### Crystals that contain aluminium: Young's modulus, mean nearest-neighbour distance, Debye temperature and Grüneisen parameter

I calculated the Young's modulus, mean nearest-neighbour distance, Debye temperature and Grüneisen parameter of 7 crystals that contain aluminium with PET-OMAD-S in UPET, and the table below lists the results.

```
crystal  structure  Young's modulus (GPa)  mean nearest-neighbour distance (Å)  elastic Debye temperature (K)  Grüneisen parameter at 300 K
LiAlAu2    Heusler                     97                               2.6873                          236.4                           2.4
HfAlNi2    Heusler                    129                               2.6088                          308.6                           2.0
AlPt         P2_13                    189                               2.5946                          323.3                           2.2
Al2Ru       I4/mmm                    268                               2.5782                          574.5                           1.7
Al3As2N      I-4m2                    119                               2.2128                          443.6                           1.1
Sc3AlN4       Imm2                    199                               2.0447                          657.5                           1.5
Ti2AlB6       R-3m                    473                               1.9349                         1134.4                           1.5
```

The Debye temperature runs from 236.4 K for LiAlAu2 up to 1134.4 K for Ti2AlB6. As a rough rule, a larger mean nearest-neighbour distance comes with a lower Debye temperature in these crystals. I note Al2Ru as an exception. Against Al3As2N, it has the larger mean nearest-neighbour distance (2.5782 Å against 2.2128 Å), while its Debye temperature is higher (574.5 K against 443.6 K).